### Band gap and volume per atom of crystals that contain sulfur

This page collects calculated values of band gap and volume per atom for 13 crystals that contain sulfur. All calculations were carried out in GPAW 26.7.0 with LDA.

```json
[
  {"crystal": "Zn2BeS3", "structure": "Imm2", "band gap (eV)": 2.8, "volume per atom (Å³)": 16.8},
  {"crystal": "Zn3BeSeS3", "structure": "P3m1", "band gap (eV)": 2.4, "volume per atom (Å³)": 18.0},
  {"crystal": "Na4SeS", "structure": "P4/mmm", "band gap (eV)": 2.2, "volume per atom (Å³)": 23.1},
  {"crystal": "CsAlS2", "structure": "Fd-3m", "band gap (eV)": 1.8, "volume per atom (Å³)": 31.4},
  {"crystal": "YAgS2", "structure": "R-3m", "band gap (eV)": 1.8, "volume per atom (Å³)": 19.7},
  {"crystal": "NaTaSO2", "structure": "P4/mmm", "band gap (eV)": 1.3, "volume per atom (Å³)": 14.8},
  {"crystal": "Ga3InSeS3", "structure": "P3m1", "band gap (eV)": 1.1, "volume per atom (Å³)": 22.5},
  {"crystal": "GaInSeS", "structure": "P6_3mc", "band gap (eV)": 0.8, "volume per atom (Å³)": 24.2},
  {"crystal": "ScCuS2", "structure": "P3m1", "band gap (eV)": 0.7, "volume per atom (Å³)": 17.0},
  {"crystal": "ZrHf2TiS8", "structure": "P-42m", "band gap (eV)": 0.5, "volume per atom (Å³)": 18.9},
  {"crystal": "HfS", "structure": "WC type", "band gap (eV)": 0.0, "volume per atom (Å³)": 16.3},
  {"crystal": "Cd2SnS3", "structure": "P-3m1", "band gap (eV)": 0.0, "volume per atom (Å³)": 20.3},
  {"crystal": "ZrS", "structure": "P4/nmm", "band gap (eV)": 0.0, "volume per atom (Å³)": 16.8}
]
```

The volume per atom is largest for CsAlS2 and smallest for NaTaSO2, with values of 31.4 Å³ and 14.8 Å³ respectively. The volume per atom and the band gap appear to be unrelated for the crystals considered here. Zn2BeS3 and ScCuS2 have nearly the same volume per atom (16.8 Å³ and 17.0 Å³) but clearly different band gaps (2.8 eV and 0.7 eV).